Computed transverse speed of sound and density of crystals of space group C2/m

Below are 9 crystals of space group C2/m. Their transverse speed of sound and density come from LDA calculations carried out in CP2K.

| crystal | transverse speed of sound (km/s) | density (g/cm³) |
|---|---|---|
| Ca6Ge2SO | 2.76 | 3.09 |
| ScInCu2O4 | 2.65 | 5.66 |
| GeSn2Te2Se2 | 1.59 | 6.37 |
| Si | 4.96 | 2.30 |
| Si3Sn | 3.75 | 3.77 |
| GeSn2Te4 | 1.57 | 6.52 |
| Ge7TeSe6 | 2.92 | 6.08 |
| Ti2SiGe | 3.33 | 5.62 |
| GeSn2Se4 | 1.76 | 6.00 |

A higher density tends to go with a lower transverse speed of sound in this table. Ge7TeSe6 and ScInCu2O4 go against this tendency: Ge7TeSe6 has the higher density (6.08 g/cm³ against 5.66 g/cm³), yet its transverse speed of sound, 2.92 km/s, is higher than that of ScInCu2O4, 2.65 km/s.